Numerical experiment: band gap, density of states near the Fermi level and surface energy of films that contain phosphorus

In this experiment 11 films that contain phosphorus were calculated with PBEsol in VASP 6.6.1, and their band gap, density of states near the Fermi level and surface energy are set out below.

| crystal | crystal structure | film | band gap (eV) | DOS within 0.2 eV of the Fermi level (states/eV per atom) | surface energy (J/m²) |
|---|---|---|---|---|---|
| AlIn2P3(10-10) | P-3m1 | 6.5 Å | 0.000 | 0.117 | 0.64 |
| AlB2AsP2(11-20) | P3m1 | 10.0 Å | 0.000 | 0.132 | 0.71 |
| YP(001) | rock salt | 5.6 Å | 0.000 | 0.044 | 0.85 |
| LaNiBP(100) | P4/nmm | 12.1 Å | 0.000 | 0.382 | 1.24 |
| CaNi2P2(100) | I4/mmm | 5.8 Å | 0.000 | 0.462 | 1.38 |
| Ni2P(10-10) | P-62m | 20.1 Å | 0.000 | 0.590 | 1.46 |
| ZrP2(010) | Pnma | 7.0 Å | 0.000 | 0.304 | 1.64 |
| WP2(010) | Cmc2_1 | 22.3 Å | 0.000 | 0.290 | 1.70 |
| Ru2AsP(100) | Pmn2_1 | 4.8 Å | 0.000 | 1.028 | 1.72 |
| Rh2P(111) | antifluorite | 15.8 Å | 0.000 | 0.377 | 1.83 |
| NbP(11-20) | WC type | 6.6 Å | 0.000 | 0.637 | 2.60 |

NbP(11-20) shows the highest surface energy in the table (2.60 J/m²), AlIn2P3(10-10) the lowest (0.64 J/m²). The density of states near the Fermi level and the surface energy broadly go together: crystals whose density of states near the Fermi level is higher mostly have a higher surface energy. The tendency fails for LaNiBP(100) relative to WP2(010): the density of states near the Fermi level is higher for LaNiBP(100) (0.382 states/eV per atom, as against 0.290 states/eV per atom), whereas the surface energy is lower (1.24 J/m², as against 1.70 J/m²).